### Calculated interlayer binding energy, mean nearest-neighbour distance, band gap and layer spacing of sheets that contain selenium

Listed here are 6 sheets that contain selenium together with their interlayer binding energy, mean nearest-neighbour distance, band gap and layer spacing, each value having been calculated at the PBE+D3(BJ) level in VASP.

```
crystal,form,binding energy of the two layers (J/m²),mean nearest-neighbour distance (Å),band gap (eV),layer spacing (Å)
WSeS,"turned 180°, Se over a hollow",0.502,2.45,1.08,6.3213
MoSeS,"parallel, S over a hollow",0.512,2.45,0.83,6.2188
WTeSe,"parallel, Te over W",0.563,2.61,0.76,6.6872
BiSbSe3,"parallel, Se over a deeper Se",0.401,2.86,0.36,9.4669
InAuSe2,"turned 180°, Au over Au",0.269,2.58,0.00,7.1728
TiTeSe,"parallel, Se over Ti",0.476,2.61,0.00,6.4975
```

A higher interlayer binding energy is usually accompanied by a larger band gap in this table. Not every pair follows the trend. WTeSe, whose interlayer binding energy is higher than that of WSeS (0.563 J/m² versus 0.502 J/m²), has a band gap of 0.76 eV, which is smaller than the 1.08 eV found for WSeS.